**Table of formation energy and band gap, crystals of four elements**

The table lists 9 crystals of four elements with their formation energy and band gap, calculated with PBEsol+D3(BJ) in SIESTA. The column of mean atomic mass was obtained from the formula alone.

```
crystal	structure	mean atomic mass (u)	formation energy (eV/atom)	band gap (eV)
Rb2KAsF6	Fm-3m	39.89	-2.780	4.5
Si2GeSnO8	Pm	31.29	-2.162	2.0
Na2La2NCl5	I4/mmm	51.51	-1.849	0.0
InH3NF3	Aem2	23.61	-1.641	4.2
NaAgAu2F8	I422	56.40	-1.394	0.9
AlGa3In2N6	Cm	45.82	-0.731	1.1
Al4GaAs3P2	I-4m2	46.44	-0.396	1.4
Zn3Pb3Te5S	P3m1	123.98	-0.122	0.8
In3AsPN	Imm2	77.39	-0.033	0.0
```

Where the formation energy is higher, the mean atomic mass is mostly higher too. InH3NF3 and Rb2KAsF6 run against this. InH3NF3 has the higher formation energy (-1.641 eV/atom against -2.780 eV/atom), but its mean atomic mass, 23.61 u, is lower than the 39.89 u of Rb2KAsF6. Averaged over the 3 crystals that contain fluorine, the formation energy is -1.938 eV/atom. Over the remaining crystals it is -0.882 eV/atom. The highest formation energy in the table is found for In3AsPN (-0.033 eV/atom), the lowest for Rb2KAsF6 (-2.780 eV/atom).

Band gaps calculated with PBEsol+D3(BJ) are usually smaller than measured ones. Whether each of these crystals can actually be made is not established by such calculations, and some are known only on paper.